### Table: defect formation energy and density of states near the Fermi level of point defects in crystals that contain phosphorus

The table below lists 13 point defects in crystals that contain phosphorus with their defect formation energy and density of states near the Fermi level. All values were calculated with r2SCAN in VASP.

| crystal | crystal structure | defect | defect formation energy (eV) | DOS within 0.4 eV of the Fermi level (states/eV per atom) |
|---|---|---|---|---|
| Ga4In2Sb3P3 | Pmm2 | In-on-Ga antisite (next to 4 P), cell of 24 atoms | 0.044 | 0.025 |
| Al4PN3 | P3m1 | N vacancy (site 1 of 3), cell of 31 atoms | 6.116 | 0.112 |
| In2SbP | R3m | Sb interstitial, cell of 29 atoms | 2.710 | 0.114 |
| Al3SbPN | Cm | P interstitial, cell of 37 atoms | 1.361 | 0.114 |
| ThAgPO | P4/nmm | F interstitial, cell of 33 atoms | −1.501 | 0.211 |
| Ga5PN4 | R3m | Ga vacancy (site 2 of 5), cell of 29 atoms | 6.259 | 0.264 |
| Ag2P2O7 | C2/m | O vacancy (site 3 of 3), cell of 32 atoms | 2.579 | 0.305 |
| InP | rock salt | In-on-P antisite, cell of 32 atoms | 0.252 | 0.330 |
| WP2 | C2/m | W interstitial, cell of 37 atoms | 5.368 | 0.346 |
| Ir2P | antifluorite | O interstitial, cell of 25 atoms | 2.006 | 0.352 |
| ZrRuP | P-62m | Zr vacancy, cell of 26 atoms | 2.966 | 0.440 |
| GaNi7P2 | I4/mmm | Ni vacancy (10-fold site), cell of 49 atoms | 0.982 | 0.519 |
| ZrVP | Pnma | V-on-P antisite, cell of 24 atoms | 4.885 | 0.568 |

The density of states near the Fermi level is highest for the V-on-P antisite in ZrVP (0.568 states/eV per atom) and lowest for the In-on-Ga antisite in Ga4In2Sb3P3 (0.025 states/eV per atom). Knowing the defect formation energy of a crystal here does not tell you much about its density of states near the Fermi level.

All defects here are neutral. Their energies refer to atoms exchanged with the pure elements.